## Results for crystals that contain oxygen: effective electron mass, band gap and mean nearest-neighbour distance

Listed below are the effective electron mass, band gap and mean nearest-neighbour distance of 10 crystals that contain oxygen, each of them calculated at the PBE level with VASP.

```
crystal            structure  electron mass (mₑ)  band gap (eV)  mean nearest-neighbour distance (Å)
Si3SnO8                 Cmmm                 0.3            3.1                               1.8207
LaScO3              P6_3/mmc                 1.0            3.2                               2.1453
AlBiO3                   R3c                 0.4            2.9                               1.9845
LaScCu2O4               C2/m                 0.7            2.4                               1.9385
LaAl2BiO6                R32                 0.3            2.7                               2.0277
NaSc2AuO4               C2/m                 0.7            2.4                               2.0773
Ba3ZrHf2O9             P-3m1                 0.5            3.4                               2.2766
Si3GeO8                   C2                 0.6            4.7                               1.6388
Zn2GeO3               P6_3mc                 0.3            0.8                               2.0264
LaScO3      cubic perovskite                 0.9            2.8                               2.2066
```

For the crystals considered here, knowing the band gap says little about the effective electron mass, as no consistent relation between them can be seen.